Computed outward shift of the neighbours, density of states near the Fermi level and maximum shift of a host atom for point defects in crystals that contain germanium

Let me start with what is in the table: 9 point defects in crystals that contain germanium and their outward shift of the neighbours, density of states near the Fermi level and maximum shift of a host atom, each value from an unnamed-code calculation with r2SCAN.

```
crystal	crystal structure	defect	mean outward shift of neighbours (Å)	DOS within 0.4 eV of the Fermi level (states/eV per atom)	max. shift of a host atom (Å)
SiGe3Sn2	P3m1	Sn vacancy (site 2 of 2), cell of 23 atoms	-0.268	0.2	0.4
Si5GeSnC	Cm	Ge-on-C antisite, cell of 32 atoms	0.368	0.1	0.4
LaPd2Ge2	I4/mmm	La-on-Pd antisite, cell of 25 atoms	0.302	0.4	0.3
Ti3WSi3Ge	Pm	Ti vacancy (next to 2 Ge, 4 Si and 6 Ti), cell of 31 atoms	-0.056	0.6	0.2
WSiGe	C2/m	W vacancy, cell of 35 atoms	-0.043	0.2	0.1
Ni7PdSi4Ge4	Pm	Ge vacancy (next to 6 Ni and 2 Si), cell of 31 atoms	0.009	0.3	0.1
Ir4SiGe3	R3	Ge-on-Si antisite, cell of 32 atoms	0.030	0.2	0.1
PdPtGe	Pm	Pt-on-Pd antisite (site 3 of 3), cell of 27 atoms	-0.005	0.2	0.0
SiGe	P3m1	Si-on-Ge antisite (next to 4 Ge), cell of 54 atoms	-0.036	0.0	0.0
```

If we look down the outward shift of the neighbours column, the Ge-on-C antisite in Si5GeSnC has the largest outward shift of the neighbours, 0.368 Å, while the Sn vacancy in SiGe3Sn2 has the smallest outward shift of the neighbours, -0.268 Å. There is no obvious connection in this table between the density of states near the Fermi level of a crystal and its outward shift of the neighbours.